### Computed Young's modulus, minimum optical phonon frequency and longitudinal speed of sound of crystals of three elements

The Young's modulus, minimum optical phonon frequency and longitudinal speed of sound given here for 8 crystals of three elements were obtained by calculation, using Stillinger-Weber as implemented in LAMMPS.

```json
[
  {"crystal": "Zn3Te2S", "structure": "Cm", "Young's modulus (GPa)": 86, "min. optical phonon at Γ (cm⁻¹)": 75.98, "longitudinal speed of sound (km/s)": 4.9},
  {"crystal": "Zn5Se4S", "structure": "I-4m2", "Young's modulus (GPa)": 79, "min. optical phonon at Γ (cm⁻¹)": 61.15, "longitudinal speed of sound (km/s)": 4.7},
  {"crystal": "Cd2HgS3", "structure": "Imm2", "Young's modulus (GPa)": 89, "min. optical phonon at Γ (cm⁻¹)": 85.81, "longitudinal speed of sound (km/s)": 4.4},
  {"crystal": "ZnCd3Se4", "structure": "P2_1", "Young's modulus (GPa)": 79, "min. optical phonon at Γ (cm⁻¹)": 74.86, "longitudinal speed of sound (km/s)": 4.2},
  {"crystal": "CdHgS2", "structure": "P-4m2", "Young's modulus (GPa)": 83, "min. optical phonon at Γ (cm⁻¹)": 102.51, "longitudinal speed of sound (km/s)": 4.1},
  {"crystal": "ZnCdTe2", "structure": "Pmc2_1", "Young's modulus (GPa)": 53, "min. optical phonon at Γ (cm⁻¹)": 51.74, "longitudinal speed of sound (km/s)": 3.6},
  {"crystal": "Hg2SeS", "structure": "Pmc2_1", "Young's modulus (GPa)": 57, "min. optical phonon at Γ (cm⁻¹)": 47.68, "longitudinal speed of sound (km/s)": 3.3},
  {"crystal": "Hg2TeSe", "structure": "P-4m2", "Young's modulus (GPa)": 43, "min. optical phonon at Γ (cm⁻¹)": 58.26, "longitudinal speed of sound (km/s)": 2.9}
]
```

As a general tendency, the longitudinal speed of sound is higher where the Young's modulus is higher. Not every pair follows the trend. CdHgS2, whose Young's modulus is higher than that of Zn5Se4S (83 GPa versus 79 GPa), has a longitudinal speed of sound of 4.1 km/s, which is lower than the 4.7 km/s found for Zn5Se4S. The mean longitudinal speed of sound is 4.3 km/s for the 5 crystals that contain sulfur and 3.6 km/s for all the others. The longitudinal speed of sound ranges from 2.9 km/s for Hg2TeSe to 4.9 km/s for Zn3Te2S.